The values of formation energy and density below were calculated, not measured. They cover 11 crystals of space group P-6m2 and were obtained with PET-MAD-S 1.6 in UPET.

| crystal | formation energy (eV/atom) | density (g/cm³) |
|---|---|---|
| InAg4Ge | 0.115 | 9.226 |
| Cd2BiCl | -0.402 | 6.054 |
| Na2GaBC2 | 0.316 | 3.338 |
| MgSiN2 | 0.362 | 2.493 |
| Ba6NaSc | 0.201 | 3.561 |
| La2Be3P4 | -0.806 | 3.545 |
| Sr2Y2P2C | -0.713 | 3.730 |
| BaAs | -1.284 | 4.890 |
| Ge2PbC | 0.625 | 7.244 |
| Pt4Si3Sn3 | -0.414 | 10.723 |
| LiNbNCl | -1.056 | 4.655 |

The density ranges from 2.493 g/cm³ for MgSiN2 to 10.723 g/cm³ for Pt4Si3Sn3. In these data, the formation energy does not follow the density in any clear way. With a density of 3.561 g/cm³, Ba6NaSc nearly matches La2Be3P4 at 3.545 g/cm³. The formation energy is 0.201 eV/atom for Ba6NaSc but -0.806 eV/atom for La2Be3P4.